## Bulk modulus and density for a set of crystals of three elements

The table lists 6 crystals of three elements with their bulk modulus and density. We calculate all values with PBEsol+D3(BJ)-ATM in the unnamed plane-wave code.

| crystal | structure | bulk modulus (GPa) | density (g/cm³) |
|---|---|---|---|
| NaMgAs | P4/nmm | 39.09 | 3.13 |
| NaMgP | P4/nmm | 43.40 | 2.15 |
| CaMg2Sb2 | P-3m1 | 46.83 | 4.15 |
| ZnHg3Te4 | P-43m | 48.93 | 7.72 |
| HgZnTe2 | P-4m2 | 50.91 | 7.21 |
| YAlO3 | cubic perovskite | 221.61 | 5.57 |

The table shows a trend. The density is usually higher in crystals whose bulk modulus is higher. An exception is YAlO3 against ZnHg3Te4: YAlO3 has the higher bulk modulus of the two (221.61 GPa against 48.93 GPa), yet its density of 5.57 g/cm³ is lower than that of ZnHg3Te4 (7.72 g/cm³). The 3 crystals that contain magnesium have a mean density of 3.14 g/cm³. The others have a mean of 6.83 g/cm³. At the top of the density scale stands ZnHg3Te4, with 7.72 g/cm³. At the bottom stands NaMgP, with 2.15 g/cm³.